### Table of lattice parameter a, formation energy and density of states near the Fermi level for crystals of the CsCl type

Below you find the lattice parameter a, formation energy and density of states near the Fermi level of 12 crystals of the CsCl type. None of these values were measured. They were calculated with optB88-vdW in SIESTA 5.4.2. The average atomic mass is given for reference. It follows from the formula of each crystal.

| crystal | a (Å) | formation energy (eV/atom) | mean atomic mass (u) | DOS within 0.2 eV of the Fermi level (states/eV per atom) |
|---|---|---|---|---|
| ZnAg | 3.17 | −0.040 | 86.62 | 0.2 |
| ZrZn | 3.32 | −0.276 | 78.30 | 0.3 |
| InAg | 3.53 | 0.060 | 111.34 | 0.4 |
| AlNi | 2.90 | −0.668 | 42.84 | 0.4 |
| VRe | 3.04 | −0.383 | 118.58 | 0.5 |
| NiGe | 2.99 | 0.060 | 65.66 | 0.6 |
| TaMo | 3.23 | −0.195 | 138.45 | 0.6 |
| NbMo | 3.23 | −0.129 | 94.43 | 0.6 |
| VW | 3.08 | −0.092 | 117.39 | 0.8 |
| ZnFe | 2.91 | 0.087 | 60.61 | 1.0 |
| TiCo | 2.97 | −0.437 | 53.40 | 1.2 |
| NiMo | 2.99 | 0.263 | 77.32 | 1.6 |

There is a tendency in the table. Crystals with a larger lattice parameter a generally show a higher mean atomic mass. It holds for most crystals, but not necessarily for all. Not every crystal follows this trend. Compare ZrZn with VRe. ZrZn has the larger lattice parameter a of the two, 3.32 Å against 3.04 Å. Yet its mean atomic mass is lower, 78.30 u against 118.58 u. Let us start with the lattice parameter a. InAg has the largest lattice parameter a in the table, at 3.53 Å. AlNi has the smallest, at 2.90 Å. The table contains 3 crystals that contain nickel. For these, the mean lattice parameter a comes to 2.96 Å. For all others it comes to 3.16 Å.